The table covers 12 crystals of space group P-6m2. Its columns give the density, density of states near the Fermi level and maximum zone-centre phonon frequency without LO shift. Every value comes from a calculation with PBEsol in GPAW 26.7.0.

```
crystal  density (g/cm³)  DOS within 0.2 eV of the Fermi level (states/eV per atom)  max. phonon at Γ, no LO shift (cm⁻¹)
NbInS2               5.6                                                       0.31                                   438
LaAlGa               5.4                                                       0.64                                   331
Ge3C                 5.5                                                       0.24                                   799
Li7Mg                0.7                                                       0.49                                   326
SrAlSn               4.6                                                       0.38                                   322
ZrTiN2               6.6                                                       0.27                                   682
TaWN2               15.8                                                       0.40                                   566
Ga3InC3              6.0                                                       0.27                                   672
SrAlGe               4.2                                                       0.41                                   357
Cu2SnBi              9.6                                                       0.39                                   217
Ni2BiAs             10.2                                                       0.61                                   268
NiRu2Mo             11.2                                                       1.32                                   249
```

The maximum zone-centre phonon frequency without LO shift tends to fall as the density of states near the Fermi level rises. It is mostly lower where the density of states near the Fermi level is higher. Check LaAlGa and Cu2SnBi for yourself. LaAlGa has the higher density of states near the Fermi level (0.64 states/eV per atom, against 0.39 states/eV per atom for Cu2SnBi), yet its maximum zone-centre phonon frequency without LO shift (331 cm⁻¹) is higher than that of Cu2SnBi (217 cm⁻¹). Another counterexample is SrAlGe compared with SrAlSn. SrAlGe has the higher density of states near the Fermi level (0.41 states/eV per atom vs. 0.38 states/eV per atom). Its maximum zone-centre phonon frequency without LO shift is higher (357 cm⁻¹ vs. 322 cm⁻¹). The maximum zone-centre phonon frequency without LO shift is highest for Ge3C and lowest for Cu2SnBi. The values are 799 cm⁻¹ and 217 cm⁻¹.